For 13 crystals of two elements, the density of states near the Fermi level and Fermi velocity were calculated with AM05 using Quantum ESPRESSO. The results are collected in the following table. The geometries were not optimized with the present method. They had been relaxed with PBE in advance. The mean atomic mass is obtained from the formula of each compound and is therefore not an outcome of the calculations.

```
crystal  structure  DOS within 0.2 eV of the Fermi level (states/eV per atom)  mean Fermi velocity (×10⁵ m/s)  mean atomic mass (u)
FeNi     CsCl type                                                       1.67                           2.303                  57.3
MnNi          R-3m                                                       1.71                           2.718                  56.8
FePt     CsCl type                                                       1.51                           2.859                 125.5
FeCo     CsCl type                                                       0.77                           3.193                  57.4
FeNi          R-3m                                                       0.89                           3.562                  57.3
ZnTe     NiAs type                                                       0.30                           5.130                  96.5
TaW           Cmmm                                                       0.76                           6.280                 182.4
NiSi2     fluorite                                                       0.30                           6.870                  38.3
MoN      NiAs type                                                       0.47                           6.881                  55.0
WN         WC type                                                       0.52                           7.021                  98.9
MgCu3         Cmmm                                                       0.31                           9.222                  53.7
ZrN      rock salt                                                       0.33                          10.194                  52.6
MgAg3         Cmmm                                                       0.28                          11.094                  87.0
```

Crystals with a higher Fermi velocity tend to have a lower density of states near the Fermi level, although the relation is not strict. A counterexample is provided by WN and ZnTe. The former has the higher Fermi velocity, 7.021 ×10⁵ m/s as opposed to 5.130 ×10⁵ m/s, but the higher density of states near the Fermi level, 0.52 states/eV per atom as opposed to 0.30 states/eV per atom. For the rest of the table the mean density of states near the Fermi level is 0.55 states/eV per atom, whereas for the 4 crystals that contain iron it is 1.21 states/eV per atom. Of all crystals listed, MnNi shows the highest density of states near the Fermi level (1.71 states/eV per atom). At the other end of the range stands MgAg3, with 0.28 states/eV per atom.